## Calculated Debye temperature, Poisson's ratio and shear modulus of crystals that contain tellurium

Here we collect the Debye temperature, Poisson's ratio and shear modulus of 11 crystals that contain tellurium. The values come from calculations with PET-MAD-S 1.6+D3(BJ), run in UPET 0.3.1.

| crystal | structure | elastic Debye temperature (K) | Poisson's ratio | shear modulus (GPa) |
|---|---|---|---|---|
| HgTe | zinc blende | 108 | 0.402 | 9 |
| Hg4Te3Se | P-43m | 124 | 0.381 | 11 |
| Cd10TeSe8S | C222 | 176 | 0.369 | 14 |
| Mg2Cd3HgTe6 | C2 | 149 | 0.368 | 11 |
| Cd4HgTe3Se2 | R3m | 154 | 0.362 | 13 |
| Mg2HgTe2Se | Imm2 | 168 | 0.357 | 13 |
| MgZnCd2Te4 | I-4 | 179 | 0.335 | 15 |
| Al2Cu2TeSeS2 | P1 | 313 | 0.316 | 30 |
| Al4Cu4Te3SeS4 | P1 | 305 | 0.313 | 30 |
| ZnTe | P6_222 | 251 | 0.264 | 31 |
| SrTe | rock salt | 216 | 0.240 | 23 |

The shear modulus tends to follow the Debye temperature. When the Debye temperature is higher, the shear modulus is mostly higher. Al2Cu2TeSeS2 and ZnTe go against this trend. Al2Cu2TeSeS2 has the higher Debye temperature of the two, 313 K against 251 K. Yet its shear modulus is lower: 30 GPa against 31 GPa.